Crystals of three elements: densities of states near the Fermi level

Calculations with PBE in GPAW provide the densities of states near the Fermi level of the 11 crystals of three elements gathered in the table below. It should be said that the structures were not relaxed in these calculations but had been relaxed beforehand with PBEsol. Unlike the other columns, the mean atomic mass requires no calculation of this kind, since it is fixed by the formula alone.

```
crystal            DOS within 0.2 eV of the Fermi level (states/eV per atom)  mean atomic mass (u)
Ti4Ag3Ir (P4/mmm)                                                       1.29                 88.41
CoAuAs (P-62m)                                                          1.01                110.27
Co3Cu3Sn2 (Pmm2)                                                        0.91                 75.61
Al2CoRu (Heusler)                                                       0.51                 53.49
TaVS5 (Pm)                                                              0.48                 56.03
Nb4P2O (P-6m2)                                                          0.47                 64.22
TiMoSi2 (Pmn2_1)                                                        0.46                 50.00
TiTa2Si6 (C222)                                                         0.23                 64.25
Co2NiSi6 (P-3m1)                                                        0.22                 38.34
Si2GeC (P-4m2)                                                          0.22                 35.20
Ga2PN (P3m1)                                                            0.08                 46.11
```

The densities of states near the Fermi level range from 0.08 states/eV per atom for Ga2PN up to 1.29 states/eV per atom for Ti4Ag3Ir. The density of states near the Fermi level and the mean atomic mass tend to go together: where the density of states near the Fermi level is higher, the mean atomic mass is mostly higher as well. A departure from this tendency is seen for Al2CoRu and TiTa2Si6. Of the two, Al2CoRu has the higher density of states near the Fermi level, 0.51 states/eV per atom compared with 0.23 states/eV per atom, whereas its mean atomic mass, 53.49 u, is lower than the 64.25 u of TiTa2Si6. Averaged over the 4 crystals that contain silicon, the density of states near the Fermi level comes to 0.28 states/eV per atom, compared with 0.68 states/eV per atom for the remainder.